## Computed minimum direct gaps for a set of crystals of space group Cm

For 8 crystals of space group Cm, the minimum direct gaps given below were obtained from evGW0@r2SCAN calculations performed with VASP 6.6.1. These calculations were performed on structures relaxed earlier with HSE06. The mean atomic mass listed in the table follows from the composition and requires no calculation.

```
crystal     mean atomic mass (u)  minimum direct gap (eV)
Mg4Te3S                       64                      3.4
Sc3Al4GaN8                    27                      4.7
Al4Sb2AsP                     57                      1.8
Mg2ZnCdTe4                    92                      2.8
Ge2Bi2Se5                    106                      0.7
Ge2Bi2S5                      80                      1.0
B2SbAs                        55                      1.3
Ge2Bi2Te5                    133                      0.6
```

As a rule, though not without exceptions, crystals whose minimum direct gap is larger have a lower mean atomic mass. An exception is Mg4Te3S: its minimum direct gap (3.4 eV) is larger than that of B2SbAs (1.3 eV), yet its mean atomic mass (64 u) is higher than that of B2SbAs (55 u). The minimum direct gap ranges from 0.6 eV for Ge2Bi2Te5 to 4.7 eV for Sc3Al4GaN8. For the 3 crystals that contain germanium, the mean minimum direct gap amounts to 0.8 eV. The remaining crystals average 2.8 eV. Down the group, the minimum direct gap decreases at each step: Ge2Bi2S5 1.0 eV, Ge2Bi2Se5 0.7 eV, Ge2Bi2Te5 0.6 eV.